A comparison of tin-doped crystals that contain oxygen by change in volume per atom, distance to the site's neighbours and substitution energy

This table contains 15 tin-doped crystals that contain oxygen together with their change in volume per atom, distance to the site's neighbours and substitution energy. None of the values were taken from elsewhere, since I calculated all of them with MACE-MPA-0 in MACE.

| crystal | crystal structure | defect | change in volume (%) | mean distance to neighbours (Å) | substitution energy (eV) |
|---|---|---|---|---|---|
| AlGaIn2O6 | P-6m2 | Sn-doped, cell of 30 atoms | 0.229 | 2.134 | 0.334 |
| HfO2 | P4_2/nmc | Sn-doped, +0.75% biaxial strain in the (001) plane, cell of 24 atoms | 0.072 | 2.034 | 6.233 |
| AlGaO3 | R-3 | Sn-doped, cell of 40 atoms | 2.160 | 2.089 | 1.676 |
| Ba3Nb2O8 | R-3m | Sn-doped, cell of 26 atoms | 0.164 | 1.969 | 5.685 |
| MgZn5O6 | Cm | Sn-doped, cell of 36 atoms | 2.543 | 2.244 | 1.690 |
| In2O3 | Ia-3 | Sn-doped, cell of 40 atoms | −0.483 | 2.127 | −0.101 |
| ScGaSiGeO7 | P1 | Sn-doped, cell of 44 atoms | 2.415 | 2.011 | 0.609 |
| La2ScInO6 | P2_1/c | Sn-doped, cell of 40 atoms | −0.646 | 2.107 | 0.170 |
| Zn3GaInO6 | R3m | Sn-doped, cell of 44 atoms | −0.013 | 2.143 | 0.109 |
| ScIn3O6 | R3 | Sn-doped, cell of 30 atoms | −0.438 | 2.135 | 0.275 |
| Sr2TiTaO6 | P4/mmm | Sn-doped, cell of 40 atoms | 1.378 | 2.052 | 5.218 |
| LaAlO3 | I4/mcm | Sn-doped, cell of 40 atoms | 2.713 | 2.033 | 5.286 |
| ScAl2InO6 | R3 | Sn-doped, cell of 40 atoms | 3.021 | 2.080 | 4.559 |
| AlGaCu2O4 | P-3m1 | Sn-doped, −1.2% biaxial strain in the (0001) plane, cell of 32 atoms | 1.872 | 2.049 | 5.668 |
| K2BiSbO6 | R3 | Sn-doped, cell of 40 atoms | 0.298 | 2.116 | 0.742 |

The distance to the site's neighbours ranges from 1.969 Å for Sn-doped Ba3Nb2O8 to 2.244 Å for Sn-doped MgZn5O6. When I compared the substitution energy with the distance to the site's neighbours, a higher substitution energy was most of the time linked to a smaller distance to the site's neighbours. I noticed at least one case that does not fit. With 1.690 eV, the substitution energy of Sn-doped MgZn5O6 is higher than the 0.170 eV of Sn-doped La2ScInO6, but the distance to the site's neighbours of Sn-doped MgZn5O6 is larger, at 2.244 Å against 2.107 Å. The comparison of Sn-doped Sr2TiTaO6 with Sn-doped ScGaSiGeO7 breaks the tendency too: Sn-doped Sr2TiTaO6 has a higher substitution energy, 5.218 eV rather than 0.609 eV, but a distance to the site's neighbours that is larger, 2.052 Å rather than 2.011 Å.

I treated the defects as neutral, and the defect energies are given for exchange of atoms with the pure elements.